For 7 point defects in crystals that contain tungsten, we calculated the distance to the site's neighbours and density of states near the Fermi level with PBEsol in the unnamed code, and the results are collected below.

| crystal | crystal structure | defect | mean distance to neighbours (Å) | DOS within 0.4 eV of the Fermi level (states/eV per atom) |
|---|---|---|---|---|
| WSi2 | I4/mmm | Zn-doped, cell of 48 atoms | 2.6251 | 0.20 |
| WP2 | Cmc2_1 | 6.25% C | 1.8753 | 0.21 |
| WMoSi2Ge2 | Amm2 | Zr-doped, cell of 36 atoms | 2.7068 | 0.25 |
| W2N3 | – | O-doped, sheet, cell of 35 atoms | 2.0578 | 0.35 |
| W | bcc | Bi-doped, cell of 32 atoms | 2.8248 | 0.50 |
| WMo | CsCl type | 12.5% Pb | 2.8188 | 0.55 |
| Ta2NbW5 | P2/m | 25% Hf | 2.7972 | 0.65 |

Crystals with a higher density of states near the Fermi level mostly show a larger distance to the site's neighbours as well, with some exceptions. Comparing Ta2NbW5 with 25% Hf and Bi-doped W shows an exception. The density of states near the Fermi level is higher for Ta2NbW5 with 25% Hf (0.65 states/eV per atom) than for Bi-doped W (0.50 states/eV per atom). The distance to the site's neighbours, however, is smaller for Ta2NbW5 with 25% Hf (2.7972 Å) than for Bi-doped W (2.8248 Å). In this set, WP2 with 6.25% C has the smallest distance to the site's neighbours, at 1.8753 Å, and Bi-doped W the largest distance to the site's neighbours, at 2.8248 Å.